The table lists volume per atom and band gap on the k-point mesh for 8 crystals that contain manganese, calculated with PBE+U in VASP 6.6.1. Zero stands for any gap under 0.1 eV.

| crystal | structure | volume per atom (Å³) | gap on the k-point mesh (eV) |
|---|---|---|---|
| Cs2RbMnO3 | P2_12_12_1 | 26.8 | 1.0 |
| CsMnW2O8 | P-1 | 20.3 | 1.9 |
| MnCuOF3 | P2_1 | 12.8 | 0.6 |
| Lu3MnO6 | Cmc2_1 | 12.5 | 1.4 |
| Ca3MnRhO6 | C2/c | 12.3 | 0.5 |
| MnCu3O3 | P4_2/mnm | 12.0 | 0.0 |
| LiMn2Cr3O8 | R-3m | 10.9 | 0.0 |
| YMn4Co3O12 | Im-3 | 10.2 | 0.0 |

The band gap on the k-point mesh and the volume per atom tend to rise together, with some exceptions. The comparison between CsMnW2O8 and Cs2RbMnO3 breaks the pattern. The band gap on the k-point mesh is 1.9 eV for CsMnW2O8 and 1.0 eV for Cs2RbMnO3, but the volume per atom of CsMnW2O8, 20.3 Å³, is smaller than the 26.8 Å³ found for Cs2RbMnO3. Cs2RbMnO3 has the largest volume per atom (26.8 Å³), YMn4Co3O12 the smallest (10.2 Å³).

These calculations do not show whether all of these crystals can be made, and some exist only on paper.